We calculate the surface energy, mean nearest-neighbour distance and work function of 21 films that contain gold. We use PBEsol and run the calculations in VASP 6.6.1. The table below shows the results.

```
crystal            crystal structure    film  surface energy (J/m²)  mean nearest-neighbour distance (Å)  work function (eV)
CuAuTe(010)                     Cmcm  13.3 Å                   0.28                                2.557               4.330
AuPdSn6Bi2(001)                   P2  17.6 Å                   0.44                                2.809               4.076
AuSn4(001)                      Ccce   6.5 Å                   0.57                                2.693               4.099
CdAuSn2(10-10)                 P-3m1  15.6 Å                   0.60                                2.794               4.193
In2Au(111)              antifluorite   7.5 Å                   0.65                                2.827               3.975
InAg2Au(11-20)                  P3m1   6.0 Å                   0.76                                2.749               4.328
Mg2Au3(0001)                   P-3m1  11.2 Å                   0.78                                2.694               3.612
Ni2AuBi(110)                 Heusler   4.4 Å                   0.84                                2.578               4.452
Cu2AgAuSn2(100)                 I4mm   8.2 Å                   0.93                                2.620               4.440
MgAu(110)                  CsCl type   9.2 Å                   0.97                                2.778               4.096
Ag3Au(0001)                 P6_3/mmc  11.8 Å                   0.99                                2.860               4.722
AlNi2AuSb2(11-20)                R3m   8.3 Å                   1.05                                2.487               4.720
LaAu3(0001)                 P6_3/mmc   4.7 Å                   1.10                                2.983               4.138
NiAu3(111)                Cu3Au type   9.1 Å                   1.17                                2.721               5.311
Ni2AuSn(110)                 Heusler   4.3 Å                   1.27                                2.578               4.759
MnAu4(110)                      I4/m   4.5 Å                   1.31                                2.686               5.103
CuAu3(110)                    P4/mmm   4.1 Å                   1.33                                2.663               5.331
CuAu(100)                       Pmmn   5.6 Å                   1.46                                2.516               4.839
ScAuSn(110)             half-Heusler  11.3 Å                   1.47                                2.740               4.212
Al2CuAu(001)                  P2_1/m   6.3 Å                   1.60                                2.467               4.747
AuPd2(001)                      Cmcm   9.9 Å                   1.71                                2.749               5.372
```

AuPd2(001) has the largest work function in the table, at 5.372 eV. Mg2Au3(0001) has the smallest, at 3.612 eV. The surface energy and the work function tend to rise together. A higher surface energy usually goes with a larger work function. CuAuTe(010) has a surface energy of 0.28 J/m² and a work function of 4.330 eV. Mg2Au3(0001) has a higher surface energy, 0.78 J/m². Its work function, 3.612 eV, is nonetheless smaller. This pair goes against the trend.